Antimony-doped crystals and their distance to the site's neighbours and change in volume per atom

The table lists the distance to the site's neighbours and change in volume per atom of 8 antimony-doped crystals. All values were calculated with PET-OMat-S in UPET.

<table>
<tr><th>crystal</th><th>crystal structure</th><th>defect</th><th>mean distance to neighbours (Å)</th><th>change in volume (%)</th></tr>
<tr><td>Pd</td><td>fcc</td><td>Sb-doped, cell of 27 atoms</td><td>2.8007</td><td>0.97</td></tr>
<tr><td>InP</td><td>zinc blende</td><td>Sb-doped, cell of 32 atoms</td><td>2.6951</td><td>1.33</td></tr>
<tr><td>Si7Ge</td><td>R-3m</td><td>Sb-doped, cell of 32 atoms</td><td>2.6912</td><td>2.09</td></tr>
<tr><td>CoSi</td><td>P2_13</td><td>Sb-doped, cell of 32 atoms</td><td>2.6444</td><td>2.95</td></tr>
<tr><td>RhSi</td><td>P2_13</td><td>Sb-doped, cell of 32 atoms</td><td>2.6378</td><td>2.51</td></tr>
<tr><td>TiNi4SiO8</td><td>F-43m</td><td>Sb-doped, cell of 28 atoms</td><td>2.2688</td><td>5.37</td></tr>
<tr><td>SiO2</td><td>P2_1</td><td>Sb-doped, cell of 36 atoms</td><td>1.9939</td><td>3.09</td></tr>
<tr><td>KAlSiO4</td><td>P6_3</td><td>Sb-doped, cell of 42 atoms</td><td>1.9668</td><td>3.18</td></tr>
</table>

Crystals with a larger distance to the site's neighbours mostly have a smaller change in volume per atom. Compare Sb-doped CoSi with Sb-doped RhSi. Sb-doped CoSi has a distance to the site's neighbours of 2.6444 Å, Sb-doped RhSi one of 2.6378 Å. Still, Sb-doped CoSi has a larger change in volume per atom, with 2.95 % against 2.51 %. The mean distance to the site's neighbours is 2.0765 Å for the 3 crystals that contain oxygen. It is 2.6938 Å for the others. The largest distance to the site's neighbours in the table belongs to Sb-doped Pd, at 2.8007 Å. The smallest belongs to Sb-doped KAlSiO4, at 1.9668 Å.